**A table of formation energy and mean nearest-neighbour distance for crystals of space group I-43m**

We calculated the formation energy and mean nearest-neighbour distance of 7 crystals of space group I-43m with SevenNet-l3i5+D3(BJ), using SevenNet 0.13.0, and collect the results here. Note that the mean atomic mass comes from the formula alone, not from the calculations.

| crystal | formation energy (eV/atom) | mean atomic mass (u) | mean nearest-neighbour distance (Å) |
|---|---|---|---|
| Na3SbTe4 | -0.5613 | 87.64 | 2.9428 |
| Na3SbSe4 | -0.7611 | 63.33 | 2.7016 |
| Na3SbS4 | -0.9045 | 39.87 | 2.5565 |
| Na3SbO4 | -1.5779 | 31.84 | 2.1161 |
| Al6Cd4SO12 | -2.3521 | 36.33 | 1.8769 |
| Mg4Al6SO12 | -2.8549 | 21.01 | 1.8374 |
| Ca4Al6SO12 | -3.0341 | 23.75 | 1.8932 |

As a rule, the mean atomic mass is higher where the mean nearest-neighbour distance is larger, with some exceptions. Compare Na3SbO4 and Al6Cd4SO12. The mean nearest-neighbour distance is larger for Na3SbO4 (2.1161 Å against 1.8769 Å), but the mean atomic mass of Na3SbO4 is lower (31.84 u against 36.33 u), contrary to the trend.

One caution: calculations of this type do not show which of these crystals can be made, and some of them exist only on paper.